## Computed band gap and volume per atom for crystals of space group Pa-3

The band gap and volume per atom shown here for 11 crystals of space group Pa-3 were not measured but calculated, with HSE06 as implemented in the unnamed plane-wave code.

```json
[
  {"crystal": "SiO2", "band gap (eV)": 6.64, "volume per atom (Å³)": 7.24},
  {"crystal": "GeN2", "band gap (eV)": 3.95, "volume per atom (Å³)": 8.42},
  {"crystal": "PtN2", "band gap (eV)": 2.67, "volume per atom (Å³)": 9.12},
  {"crystal": "MgO2", "band gap (eV)": 6.56, "volume per atom (Å³)": 9.41},
  {"crystal": "ZnO2", "band gap (eV)": 4.51, "volume per atom (Å³)": 9.72},
  {"crystal": "SnO2", "band gap (eV)": 2.67, "volume per atom (Å³)": 10.97},
  {"crystal": "CdO2", "band gap (eV)": 3.06, "volume per atom (Å³)": 12.53},
  {"crystal": "MoP2", "band gap (eV)": 0.00, "volume per atom (Å³)": 17.97},
  {"crystal": "PtSe2", "band gap (eV)": 0.00, "volume per atom (Å³)": 19.35},
  {"crystal": "PdSe2", "band gap (eV)": 0.00, "volume per atom (Å³)": 19.94},
  {"crystal": "PtBi2", "band gap (eV)": 0.00, "volume per atom (Å³)": 25.42}
]
```

Among these crystals, SiO2 had the smallest volume per atom (7.24 Å³) and PtBi2 the largest (25.42 Å³). Crystals with a larger band gap generally had a smaller volume per atom. A comparison of MgO2 and GeN2 gave a contrary result: MgO2 had a larger band gap (6.56 eV, against 3.95 eV for GeN2), but its volume per atom was larger (9.41 Å³, against 8.42 Å³). Among the crystals in the table, 5 contain oxygen. Their mean volume per atom was 9.97 Å³, while that of the others was 16.70 Å³.